### Values of change in volume per atom, maximum gap near the Fermi level and distance to the site's neighbours across germanium-doped crystals

What follows are 15 germanium-doped crystals with their change in volume per atom, maximum gap near the Fermi level and distance to the site's neighbours. Every value comes from our own GFN1-xTB calculations in tblite 0.8.0.

| crystal | crystal structure | defect | change in volume (%) | max. gap near the Fermi level (eV) | mean distance to neighbours (Å) |
|---|---|---|---|---|---|
| B3AsP2 | Pmm2 | Ge-doped, cell of 24 atoms | 5.54 | 0.3 | 2.35 |
| C | diamond | Ge-doped, cell of 54 atoms | 3.93 | 5.6 | 1.79 |
| BP | I-4m2 | Ge-doped, +1.5% biaxial strain in the (001) plane, cell of 32 atoms | 2.35 | 1.1 | 2.32 |
| SiN2 | Pa-3 | Ge-doped, cell of 24 atoms | 1.83 | 3.5 | 2.05 |
| B5As2P3 | Imm2 | Ge-doped, cell of 30 atoms | 1.44 | 1.6 | 2.06 |
| Si5SnN8 | Pm | Ge-doped, cell of 28 atoms | 1.37 | 1.7 | 1.93 |
| B3As2P | Imm2 | Ge-doped, cell of 30 atoms | 0.76 | 1.4 | 2.06 |
| BAs | zinc blende | Ge-doped, cell of 32 atoms | 0.60 | 1.1 | 2.07 |
| Si5PbC6 | Cm | Ge-doped, cell of 24 atoms | 0.57 | 1.7 | 2.06 |
| Si3SnC4 | P3m1 | Ge-doped, cell of 32 atoms | 0.56 | 2.1 | 2.00 |
| Si5SnC6 | P3m1 | Ge-doped, cell of 48 atoms | 0.38 | 2.0 | 1.99 |
| SiC7 | P-42m | Ge-doped, −1% biaxial strain in the (001) plane, cell of 32 atoms | 0.34 | 4.5 | 1.82 |
| GaB5As6 | Cm | Ge-doped, cell of 36 atoms | 0.27 | 0.6 | 2.07 |
| Si4SnC5 | R3m | Ge-doped, cell of 70 atoms | 0.20 | 1.8 | 2.03 |
| Si | R-3m | Ge-doped, +1% biaxial strain in the (111) plane, cell of 32 atoms | 0.20 | 0.3 | 2.47 |

Where the maximum gap near the Fermi level is larger, the distance to the site's neighbours is usually smaller. For Ge-doped SiN2 and Ge-doped Si5SnN8 the rule breaks down. The maximum gap near the Fermi level is 3.5 eV for Ge-doped SiN2 and 1.7 eV for Ge-doped Si5SnN8, while the distance to the site's neighbours is 2.05 Å for Ge-doped SiN2 and 1.93 Å for Ge-doped Si5SnN8, so the distance to the site's neighbours of Ge-doped SiN2 is larger. The mean maximum gap near the Fermi level is 3.0 eV among the 6 crystals that contain carbon and 1.3 eV among the rest.